# Films that contain sulfur and their band gap, surface energy and electron affinity

Here are 12 films that contain sulfur. The columns show band gap, surface energy and electron affinity. These are calculated values. The method is r2SCAN, and the program is GPAW.

```
crystal        crystal structure    film  band gap (eV)  surface energy (J/m²)  electron affinity (eV)
NaYS2(11-20)                R-3m   7.9 Å           2.84                  0.912                    2.37
RbYS2(11-20)                R-3m   6.1 Å           2.15                  0.766                    2.11
ZnGa2S4(101)               I-42m   9.3 Å           2.47                  0.646                    4.13
SrSO3(010)                P2_1/m   5.3 Å           4.72                  0.613                    1.27
BaZrS3(100)                 Pnma   7.1 Å           1.98                  0.538                    4.22
Cu2SnS3(010)                  Cc   5.8 Å           0.18                  0.495                    4.87
Cd5HgS6(010)                  Cm   6.3 Å           1.89                  0.486                    4.09
CuAgS(010)                  Cmcm  10.1 Å           0.57                  0.442                    4.38
CdZnS2(11-20)               P3m1   7.9 Å           2.58                  0.387                    3.80
KBiS2(11-20)                R-3m   4.2 Å           2.71                  0.240                    1.94
PbS(11-20)                P6_3mc   4.1 Å           2.10                  0.237                    2.95
BaMoS4(001)               I4_1/a  16.2 Å           1.36                  0.187                    4.66
```

- There is an inverse trend here. Where the electron affinity is larger, the band gap is mostly smaller.
- An exception is ZnGa2S4(101) compared with PbS(11-20). Its electron affinity is larger: 4.13 eV versus 2.95 eV. Its band gap is larger: 2.47 eV versus 2.10 eV.
- The same kind of exception appears with CdZnS2(11-20) and RbYS2(11-20). CdZnS2(11-20) has the larger electron affinity of the two. It has 3.80 eV, and RbYS2(11-20) has 2.11 eV. The band gap of CdZnS2(11-20) is nonetheless larger. CdZnS2(11-20) has 2.58 eV, and RbYS2(11-20) has 2.15 eV.
- Among these crystals, Cu2SnS3(010) has the largest electron affinity. SrSO3(010) has the smallest one.